### Films with (11-20) faces: work function and density of states near the Fermi level from calculation

The values in the table are the work function and density of states near the Fermi level of 16 films with (11-20) faces, each calculated with LDA in VASP. Before these calculations, the crystal structures had been relaxed with PBEsol.

```
crystal             crystal structure                    film  work function (eV)  DOS within 0.2 eV of the Fermi level (states/eV per atom)
Si2GeC(11-20)                    P3m1                  10.3 Å               4.586                                                        0.2
Li5In4(11-20)                   P-3m1                   9.4 Å               4.050                                                        0.3
TiTaCN(11-20)                     R3m                   9.2 Å               3.946                                                        0.4
ZrHfC2(11-20)                   P-6m2                  10.0 Å               3.754                                                        0.4
Sr2N(11-20)                      R-3m                   9.5 Å               2.425                                                        0.4
Ba2N(11-20)                      R-3m                   9.9 Å               2.333                                                        0.5
MoC(11-20)                          –   7 Å, C at the surface               4.561                                                        0.5
MoN(11-20)                    WC type                   8.5 Å               4.638                                                        0.6
PtTeSe(11-20)                    P3m1                   7.8 Å               5.272                                                        0.7
MoP(11-20)                    WC type                   6.4 Å               4.829                                                        0.7
Al3CoCu(11-20)                   P3m1                   4.0 Å               4.695                                                        0.8
CoPdO2(11-20)                    R-3m                   4.2 Å               5.098                                                        0.9
RuMo(11-20)                   WC type                   6.9 Å               4.458                                                        1.2
NiCu(11-20)                      R-3m                   7.4 Å               4.889                                                        1.2
Co3Ni3Pd2Pt(11-20)                  –  8 Å, Pt at the surface               5.193                                                        1.4
CoNi(11-20)                   WC type                   7.4 Å               4.836                                                        1.5
```

The work function ranged from 2.333 eV for Ba2N(11-20) to 5.272 eV for PtTeSe(11-20). Crystals with a larger work function mostly had a higher density of states near the Fermi level as well. A counterexample came from Si2GeC(11-20) and Ba2N(11-20): with 4.586 eV the work function of Si2GeC(11-20) was larger than the 2.333 eV of Ba2N(11-20), but its density of states near the Fermi level of 0.2 states/eV per atom was lower than 0.5 states/eV per atom. For the 4 crystals that contain nitrogen, the average work function was 3.336 eV. The remaining crystals averaged 4.685 eV.